Table: maximum zone-centre phonon frequency without LO shift, volume per atom, density and Debye temperature of crystals that contain iron

The table below lists the maximum zone-centre phonon frequency without LO shift, volume per atom, density and Debye temperature of 7 crystals that contain iron, all calculated with MACE-MPA-0 in MACE 0.3.16.

| crystal | structure | max. phonon at Γ, no LO shift (cm⁻¹) | volume per atom (Å³) | density (g/cm³) | elastic Debye temperature (K) |
|---|---|---|---|---|---|
| La2TiFeO6 | Amm2 | 717.89 | 20.808 | 3.8 | 237 |
| ScFeAu2O4 | P-3m1 | 616.83 | 13.621 | 8.5 | 310 |
| Fe2CoNi4Pd | C2/m | 288.66 | 11.886 | 8.9 | 474 |
| Fe3NiPt3Ir | P2/m | 252.98 | 13.910 | 15.0 | 358 |
| FeCo2Pd | P2_1/m | 222.21 | 12.536 | 9.3 | 319 |
| FeSn2 | P4/mmm | 174.77 | 20.475 | 7.9 | 220 |
| Ta2FeRu | P4/mmm | 173.71 | 15.084 | 14.3 | 291 |

In most cases, a crystal with a higher Debye temperature showed a smaller volume per atom. One case ran the other way: La2TiFeO6, with the higher Debye temperature (237 K against 220 K for FeSn2), had a volume per atom of 20.808 Å³, larger than the 20.475 Å³ of FeSn2. Fe2CoNi4Pd came out with the highest Debye temperature (474 K), while FeSn2 had the lowest Debye temperature (220 K).